Calculated density, bulk modulus and elastic constant C13 of crystals that contain germanium

The table lists the density, bulk modulus and elastic constant C13 of 10 crystals that contain germanium. All values were calculated with PBE in the unnamed plane-wave code.

| crystal | structure | density (g/cm³) | bulk modulus (GPa) | C13 (GPa) |
|---|---|---|---|---|
| Zr2SiGeO8 | I-4 | 5.460 | 211.12 | 131 |
| ZrGeN2 | R-3m | 6.082 | 153.27 | 77 |
| TaGe2 | P6_222 | 11.011 | 150.16 | 68 |
| ZnCdGe2O6 | R3 | 5.913 | 89.89 | 41 |
| GeSn5N8 | I-4 | 6.297 | 89.42 | 69 |
| Si14GeSn | P-42m | 2.829 | 81.85 | 53 |
| SiGe | R-3m | 3.801 | 74.17 | 30 |
| GeO2 | P3_221 | 4.023 | 37.77 | 24 |
| Ca2MgGe2Pb | P-4m2 | 4.442 | 36.45 | 19 |
| GeSnTeSe | R3m | 5.820 | 32.02 | 20 |

The elastic constant C13 of Zr2SiGeO8 is 131 GPa, the highest in the table. The elastic constant C13 of Ca2MgGe2Pb is 19 GPa, the lowest. The bulk modulus and the elastic constant C13 tend to rise together. Where the bulk modulus is higher, the elastic constant C13 is mostly higher too. TaGe2 and GeSn5N8 go against this tendency. The bulk modulus of TaGe2 is higher, 150.16 GPa against 89.42 GPa. Yet its elastic constant C13 is lower, 68 GPa against 69 GPa.